### Table of energy above the bulk, density of states near the Fermi level and mean nearest-neighbour distance for single layers that contain sulfur

The data set covers 18 single layers that contain sulfur. For each of them the energy above the bulk, density of states near the Fermi level and mean nearest-neighbour distance were calculated in VASP with rev-vdW-DF2, and the results are listed in the table.

```
crystal     energy above the bulk (J/m²)  DOS within 0.2 eV of the Fermi level (states/eV per atom)  mean nearest-neighbour distance (Å)
TaSeS                              0.386                                                      0.831                               2.5178
NbWTe2S2                           0.473                                                      0.765                               2.5339
NiPtS2                             0.584                                                      0.609                               2.2460
TaMoSe2S2                          0.393                                                      0.581                               2.4743
ReW2S6                             0.426                                                      0.518                               2.4116
FeS                                0.393                                                      0.512                               2.1658
VS2                                0.414                                                      0.501                               2.3529
NbSnS4                             0.360                                                      0.467                               2.5022
MoSn2S6                            0.338                                                      0.463                               2.4851
VSnSe2S2                           0.356                                                      0.457                               2.4490
Ni2P2Te3S3                         0.341                                                      0.424                               2.2418
TaSnSe2S2                          0.309                                                      0.393                               2.5331
ZrHfTaS6                           0.361                                                      0.329                               2.5023
MnGa2S4                            0.401                                                      0.326                               2.3174
TiSnSe2S2                          0.296                                                      0.211                               2.5106
TiTaSnS6                           0.336                                                      0.203                               2.4152
HfSnSe2S2                          0.304                                                      0.201                               2.6154
ZrSnSe2S2                          0.299                                                      0.168                               2.5980
```

The density of states near the Fermi level is highest for TaSeS, with 0.831 states/eV per atom, and lowest for ZrSnSe2S2, with 0.168 states/eV per atom. The energies above the bulk and densities of states near the Fermi level in the table broadly rise together, so that a crystal with a higher energy above the bulk usually also has a higher density of states near the Fermi level. One departure from this trend is MnGa2S4: its energy above the bulk of 0.401 J/m² is higher than that of NbSnS4 (0.360 J/m²), yet its density of states near the Fermi level, 0.326 states/eV per atom, is lower than the 0.467 states/eV per atom of NbSnS4. A close match in energy above the bulk does not imply a close match in density of states near the Fermi level, as the comparison of TaSeS and FeS shows: their energies above the bulk are 0.386 J/m² and 0.393 J/m², their densities of states near the Fermi level 0.831 states/eV per atom and 0.512 states/eV per atom. The 8 crystals that contain tin have a mean density of states near the Fermi level of 0.320 states/eV per atom, compared with 0.540 states/eV per atom for the rest.